Computed effective hole mass and band gap, crystals of space group R3m

For 15 crystals of space group R3m I calculated the effective hole mass and band gap with PBE, using Quantum ESPRESSO. The results are in the table.

| crystal | hole mass (mₑ) | band gap (eV) |
|---|---|---|
| Ga5As4P | 0.07 | 0.4 |
| AlIn3As2P2 | 0.08 | 0.3 |
| Ga5As2P3 | 0.15 | 0.8 |
| Mg2Hg3SeS4 | 0.16 | 0.3 |
| AlGaIn2P4 | 0.19 | 0.8 |
| Si9Ge | 0.21 | 0.6 |
| Si13Ge | 0.22 | 0.6 |
| Al5AsP4 | 0.36 | 1.3 |
| Zr2Pt2SiGe | 0.43 | 1.3 |
| Sc3AlInN5 | 0.61 | 0.9 |
| Sc3InBN5 | 0.64 | 0.8 |
| Y2Sc4InN7 | 0.64 | 0.4 |
| KLaTeS | 0.65 | 1.8 |
| MgTiO3 | 1.53 | 2.3 |
| Zn3SiO5 | 2.19 | 1.1 |

Sorting by band gap roughly sorts by effective hole mass too, since larger band gaps tend to come with larger effective hole masses. Ga5As2P3 and Y2Sc4InN7 go against this. Ga5As2P3 has the larger band gap of the two, 0.8 eV compared with 0.4 eV, but its effective hole mass, 0.15 mₑ, is smaller than the 0.64 mₑ of Y2Sc4InN7.